Elemental crystals: longitudinal speed of sound, mean nearest-neighbour distance, density and Debye temperature

For each of 15 elemental crystals, the table gives longitudinal speed of sound, mean nearest-neighbour distance, density and Debye temperature. These are PBEsol results obtained with ABINIT.

```
crystal        longitudinal speed of sound (km/s)  mean nearest-neighbour distance (Å)  density (g/cm³)  elastic Debye temperature (K)
Al (fcc)                                    6.881                                2.841             2.76                         474.25
Al (hcp)                                    6.339                                2.823             2.75                         382.77
Ca (fcc)                                    4.198                                3.857             1.64                         216.55
Se (P3_121)                                 3.195                                2.442             5.47                         218.81
Pd (fcc)                                    4.768                                2.740            12.15                         290.07
Mo (bcc)                                    6.607                                2.712            10.37                         472.14
Ta (bcc)                                    4.198                                2.843            16.98                         260.00
Si (diamond)                                8.707                                2.352             2.33                         625.88
Ti (fcc)                                    5.868                                2.869             4.76                         364.75
Te (P3_221)                                 3.289                                2.926             6.64                         201.72
W (bcc)                                     5.249                                2.734            19.41                         378.09
Ir (fcc)                                    5.629                                2.710            22.67                         449.69
Si (P6_3/mmc)                               8.652                                2.347             2.33                         620.38
Se (P3_221)                                 3.201                                2.443             5.47                         218.79
Co (fcc)                                    6.465                                2.453             9.37                         532.83
```

Crystals with a higher Debye temperature mostly have a higher longitudinal speed of sound as well. Against the tendency: Debye temperature 218.81 K for Se (P3_121) and 216.55 K for Ca, longitudinal speed of sound 3.195 km/s and 4.198 km/s. The longitudinal speed of sound of Se (P3_121) is thus lower despite its higher Debye temperature. Si (diamond) has the highest Debye temperature in the table (625.88 K), Te the lowest (201.72 K).